**Table: surface energy, work function and band gap of films that contain sulfur**

The table below lists the surface energy, work function and band gap of 12 films that contain sulfur, calculated with PBEsol in Quantum ESPRESSO.

```
crystal          crystal structure    film  surface energy (J/m²)  work function (eV)  band gap (eV)
PdSeS(001)                  P2_1/c  11.1 Å                  0.699               5.090          0.000
VS2(100)                    rutile   8.5 Å                  0.567               5.693          0.000
Pb6SeS5(100)                  C2/m  18.9 Å                  0.508               4.210          0.000
TlBiS2(11-20)                 R-3m   6.1 Å                  0.607               4.189          0.000
ReTeS(001)                   F-43m  10.0 Å                  0.647               4.675          0.000
AgS(010)                      C2/c   4.2 Å                  0.789               5.403          0.000
V5S4(110)                     I4/m  18.8 Å                  1.080               3.645          0.000
V2SiS2N2(11-20)              P-6m2   4.5 Å                  1.831               5.748          0.000
TaHgS2(11-20)                 R-3m   8.3 Å                  0.583               4.718          0.000
ZnSiCS(11-20)                  R3m   4.9 Å                  1.274               4.639          0.000
CoSbS(100)                  Pmn2_1   7.2 Å                  1.274               4.848          0.000
Cd2SeS(110)                 P4/mmm   8.3 Å                  0.345               5.085          0.000
```

The highest surface energy here is that of V2SiS2N2(11-20), 1.831 J/m², and the lowest is found for Cd2SeS(110), 0.345 J/m². Knowing the surface energy of a crystal in this table tells us little about its work function. For the 3 crystals that contain selenium, the mean surface energy comes to 0.517 J/m². For all other crystals it is 0.961 J/m².